## Maximum atomic spin moment and degree of spin polarisation near the Fermi level calculated for crystals that contain iron

For 12 crystals that contain iron, the maximum atomic spin moment and degree of spin polarisation near the Fermi level are given in the following table. The values were obtained from calculations with revPBE in SIESTA. A different method, PBE, had been used to relax the crystal structures before these calculations were made. The mean atomic mass is not calculated in the same way as the other columns. It is obtained from the formula alone.

```
crystal    structure  max. spin moment of an atom (μB)  mean atomic mass (u)  degree of spin polarisation (%)
FeRe2SnC      P4/mmm                              1.62                111.80                             28.2
FeNiPt          P3m1                              2.93                103.21                             59.3
Fe3Ni2Pt        C2/m                              2.83                 80.00                             50.0
Fe3Co2Pd        Cmmm                              2.99                 65.30                             71.6
Fe5Pd          P-6m2                              2.69                 64.27                             61.4
FeCo2SnC      P4/mmm                              1.50                 60.89                              4.0
AlFeNiRu       F-43m                              2.96                 60.65                             62.6
Fe3Co2Ni        Cmmm                              2.83                 57.35                             71.6
MnFe3Co2        Cmmm                              2.67                 56.72                             27.4
Fe4Co         I4/mmm                              2.51                 56.46                             53.0
Ti2FeSnC      P4/mmm                              2.15                 56.46                              3.9
Sc2MnFeO6         R3                              3.65                 29.67                             96.8
```

In general, the maximum atomic spin moment tends to be larger where the degree of spin polarisation near the Fermi level is higher. This is a tendency, not a strict rule. The trend does not hold everywhere. Compared with Fe3Ni2Pt, Fe5Pd has a higher degree of spin polarisation near the Fermi level (61.4 % against 50.0 %), but its maximum atomic spin moment is smaller (2.69 μB against 2.83 μB). The 3 crystals that contain carbon have a mean degree of spin polarisation near the Fermi level of 12.0 %. For the others, a mean of 61.5 % is found.